Bulk modulus and density of states near the Fermi level in a set of crystals of space group R32

This table covers 12 crystals of space group R32. For each crystal it gives the bulk modulus and density of states near the Fermi level. The values come from calculations with PBEsol, run in the unnamed code.

```
crystal,bulk modulus (GPa),DOS within 0.2 eV of the Fermi level (states/eV per atom)
Ag5Sn,108.27,0.267
Au5Sn,146.55,0.271
InAu5,152.08,0.305
Ti3Al2W3,182.84,1.115
Pd5Sn,188.17,0.639
Nb3Al2W3,214.88,0.926
Ta3Al2W3,224.80,0.839
W3P2C,292.76,0.400
W5Mo3,300.31,0.470
TaV2N3,355.04,0.117
Ta2VN3,357.39,0.059
TaW2N3,390.41,0.454
```

Sorting these crystals by bulk modulus gives no clear pattern in the density of states near the Fermi level. TaW2N3 has the highest bulk modulus in the table, at 390.41 GPa. Ag5Sn has the lowest, at 108.27 GPa.